Results for crystals that contain titanium: maximum atomic spin moment, formation energy and volume per atom

The following table holds calculated values of the maximum atomic spin moment, formation energy and volume per atom for 11 crystals that contain titanium. The calculations were done with PBE in VASP.

| crystal | max. spin moment of an atom (μB) | formation energy (eV/atom) | volume per atom (Å³) |
|---|---|---|---|
| TiBrCl (Imma) | 1.64 | -1.031 | 22.6 |
| TiFe2Sn3Bi (Pnma) | 2.03 | 0.072 | 21.9 |
| Ti5CoSb9 (P4/n) | 0.00 | -0.308 | 21.1 |
| Ti5Cr2Rh (I4/mcm) | 1.13 | -0.036 | 15.5 |
| Ti3V3Si2Ge (P-62m) | 0.56 | -0.539 | 14.8 |
| TiNiSi3 (Cmmm) | 0.00 | -0.418 | 14.4 |
| Ti3Al2FeB (Fd-3m) | 0.00 | -0.461 | 14.0 |
| HfTiFe4 (P-3m1) | 1.80 | -0.306 | 13.5 |
| Ti2MnPd20C6 (Fm-3m) | 3.91 | 0.231 | 13.2 |
| TiMnCr (Amm2) | 0.00 | -0.182 | 13.0 |
| TiNiO3 (R-3) | 1.53 | -2.099 | 10.2 |

The largest volume per atom in the table is found for TiBrCl (22.6 Å³), and the smallest for TiNiO3 (10.2 Å³). When the crystals are compared by volume per atom and by maximum atomic spin moment, no clear connection between the two is found.